We calculated the density and mean nearest-neighbour distance of 11 crystals that contain nitrogen with PBE, using CP2K 2026.2. The results are collected in the table.

```
crystal            density (g/cm³)  mean nearest-neighbour distance (Å)
MoN2 (P6_3/mmc)               7.16                               1.6254
NbMoCN (Pmm2)                 8.25                               2.2094
AlGa2SbN4 (P-42m)             5.35                               1.9976
HfTiTaN3 (P3m1)              11.70                               2.1862
AlInSbN (R3m)                 5.13                               2.1777
B4As3N (P-43m)                5.00                               1.8548
HfRuN2 (P4/mmm)              11.72                               2.2132
TiMoN (C2)                    7.15                               2.0549
Hf2SiN4 (R3m)                 8.99                               1.8770
Hf2Nb3CN4 (Immm)             10.30                               2.2262
Ge2N2O (Imm2)                 4.41                               1.8144
```

The highest density in the table belongs to HfRuN2, at 11.72 g/cm³. The lowest belongs to Ge2N2O, at 4.41 g/cm³. On the whole, a higher density goes together with a larger mean nearest-neighbour distance in this table. Compare MoN2 with AlInSbN. The density of MoN2 is higher (7.16 g/cm³ against 5.13 g/cm³), while its mean nearest-neighbour distance is smaller (1.6254 Å against 2.1777 Å), contrary to the tendency.